### The band gaps of crystals that contain sulfur

Listed below are 8 crystals that contain sulfur together with their band gaps, as calculated with PBE0 using Quantum ESPRESSO. The crystal structures used in these calculations had previously been relaxed with r2SCAN. The mean atomic mass in the table is not a calculated result but follows directly from the chemical formula.

\begin{tabular}{lrr}
\hline
crystal & band gap (eV) & mean atomic mass (u) \\
\hline
MgScS2I (I-4m2) & 3.84 & 52.06 \\
LaScB2S6 (R-3) & 3.71 & 39.78 \\
FeS2 (Pnnm) & 2.88 & 39.99 \\
RuS2 (Pnnm) & 2.35 & 55.06 \\
ZrTiS4 (C2/m) & 1.74 & 44.56 \\
K2Ag4S3 (C2/m) & 1.56 & 67.32 \\
OsS2 (Pnnm) & 1.51 & 84.78 \\
KNaAg4S3 (Cm) & 1.40 & 65.53 \\
\hline
\end{tabular}

The largest band gap in the table belongs to MgScS2I (3.84 eV), the smallest to KNaAg4S3 (1.40 eV). For most pairs of crystals, the one with the higher mean atomic mass has the smaller band gap. The trend does not hold for MgScS2I and FeS2. Although the mean atomic mass of MgScS2I is higher, at 52.06 u compared with 39.99 u, its band gap is larger: 3.84 eV against 2.88 eV.